### Shear modulus, bulk modulus, mean nearest-neighbour distance and formation energy of crystals of space group Pmmm

The table lists shear modulus, bulk modulus, mean nearest-neighbour distance and formation energy for 8 crystals of space group Pmmm. All values were calculated with MACE-MPA-0 in MACE.

```
crystal	shear modulus (GPa)	bulk modulus (GPa)	mean nearest-neighbour distance (Å)	formation energy (eV/atom)
NbAlB4	136.58	282.21	1.96	-0.368
NbCoIrRu	126.39	280.42	2.69	-0.292
CoNiPdPt	85.82	201.66	2.65	-0.015
Ti2TaNbO8	79.53	198.63	2.00	-2.956
Fe5Ni4Pt	83.08	183.97	2.49	-0.078
NiIr3Si8	34.90	178.06	2.41	-0.482
BaSrHfNbO6	78.50	156.05	2.24	-3.194
Ti2SiGe	35.92	113.98	2.61	-0.488
```

Bulk modulus spans from 113.98 GPa for Ti2SiGe to 282.21 GPa for NbAlB4. So NbAlB4 has the highest bulk modulus and Ti2SiGe the lowest bulk modulus. Look at bulk modulus and shear modulus side by side. A higher bulk modulus usually comes with a higher shear modulus. One exception is Ti2TaNbO8 compared with Fe5Ni4Pt. The bulk modulus of Ti2TaNbO8 is higher (198.63 GPa against 183.97 GPa). Its shear modulus, 79.53 GPa, is still lower than the 83.08 GPa of Fe5Ni4Pt. A mean bulk modulus of 229.33 GPa holds for the 4 crystals that contain niobium. The remaining crystals average 169.42 GPa.